### Calculated elastic constant C11, Debye temperature, Young's modulus and elastic constant C44 of crystals that contain mercury

Consider 8 crystals that contain mercury. For each of them, elastic constant C11, Debye temperature, Young's modulus and elastic constant C44 were calculated with Stillinger-Weber, using LAMMPS, and the results are collected in the table.

```
crystal       structure  C11 (GPa)  elastic Debye temperature (K)  Young's modulus (GPa)  C44 (GPa)
CdHg4Te4Se          I-4      62.93                            152                   43.2         20
HgCdTe2             R3m      67.39                            161                   45.2         15
Cd4Hg2Te3Se3       P3m1      76.75                            191                   55.6         19
Hg6TeS5            P3m1      91.08                            183                   56.3         19
Cd3HgSe3S           R3m      97.29                            242                   75.7         27
Cd2Hg5S7            R3m     107.73                            232                   74.9         26
Zn4HgS5             R3m     111.77                            267                   65.1         21
Cd2HgS3            P3m1     113.58                            279                   89.0         32
```

Of all entries, Cd2HgS3 shows the highest Debye temperature (279 K), while CdHg4Te4Se shows the lowest (152 K). Next, set Debye temperature against elastic constant C11. On the whole, the crystals with a higher Debye temperature are those with a higher elastic constant C11.

Against the tendency, Cd4Hg2Te3Se3 combines a higher Debye temperature than Hg6TeS5 (191 K against 183 K) with an elastic constant C11 that is lower (76.75 GPa against 91.08 GPa). Splitting the table helps. For the 4 crystals that contain tellurium, the mean Debye temperature is 172 K, and for the remaining ones it is 255 K.